Computed density of states near the Fermi level, energy above the bulk and layer spacing of sheets that contain phosphorus

The density of states near the Fermi level, energy above the bulk and layer spacing in the following table were computed in VASP 6.6.1 with rev-vdW-DF2, for 6 sheets that contain phosphorus.

| crystal | form | DOS within 0.2 eV of the Fermi level (states/eV per atom) | energy above the bulk (J/m²) | layer spacing (Å) |
|---|---|---|---|---|
| MnPSe3 | 2 layers | 0.4 | 0.30 | 6.6481 |
| TaInPI | 3 layers | 0.6 | 0.32 | 9.8791 |
| AlCuPBr | 2 layers | 0.5 | 0.40 | 6.7798 |
| Mn2As3P2Cl3 | 2 layers | 0.2 | 0.50 | 5.4297 |
| FeCoPI | 2 layers | 0.6 | 0.62 | 5.3519 |
| MoPI | 4 layers | 0.4 | 1.00 | 6.3124 |

The layer spacing and the energy above the bulk mostly move in opposite directions here: when the layer spacing is larger, the energy above the bulk tends to be lower. Compare TaInPI and MnPSe3: the layer spacing is larger for TaInPI (9.8791 Å, against 6.6481 Å), but the energy above the bulk is higher (0.32 J/m², against 0.30 J/m²). The 3 crystals that contain iodine have a mean energy above the bulk of 0.65 J/m², the others one of 0.40 J/m². The energy above the bulk ranges from 0.30 J/m² for MnPSe3 to 1.00 J/m² for MoPI.